The following table gives calculated minimum optical phonon frequency, maximum zone-centre phonon frequency without LO shift and refractive index for 8 crystals that contain oxygen. The calculations used PBE+D3(BJ) as implemented in the unnamed plane-wave code.

```
crystal  structure  min. optical phonon at Γ (cm⁻¹)  max. phonon at Γ, no LO shift (cm⁻¹)  long-wavelength refractive index
HgO         P3_221                             36.0                                   568                             2.405
KNbO3         P4mm                           -122.5                                   605                             2.361
CdH2O2       P-3m1                            228.3                                  3666                             1.881
AlCuO2        R-3m                            150.4                                   750                             2.376
LiHO        P4/nmm                            285.9                                  3755                             1.533
Al2O3          R-3                            271.5                                   730                             1.775
AgBiO2        R-3m                             43.6                                   539                             2.554
V2O5          Pmmn                             62.4                                  1027                             2.328
```

The minimum optical phonon frequency is highest for LiHO, with 285.9 cm⁻¹, and lowest for KNbO3, with -122.5 cm⁻¹. A higher minimum optical phonon frequency tends to go with a lower refractive index, although not in every case. One departure from the trend concerns AgBiO2 and KNbO3. The minimum optical phonon frequency is 43.6 cm⁻¹ for AgBiO2 and -122.5 cm⁻¹ for KNbO3, while the refractive index is 2.554 and 2.361 respectively, so the refractive index of AgBiO2 is higher. A negative entry in the phonon table stands for an imaginary frequency. Such a frequency means that the structure, in this form, is not stable.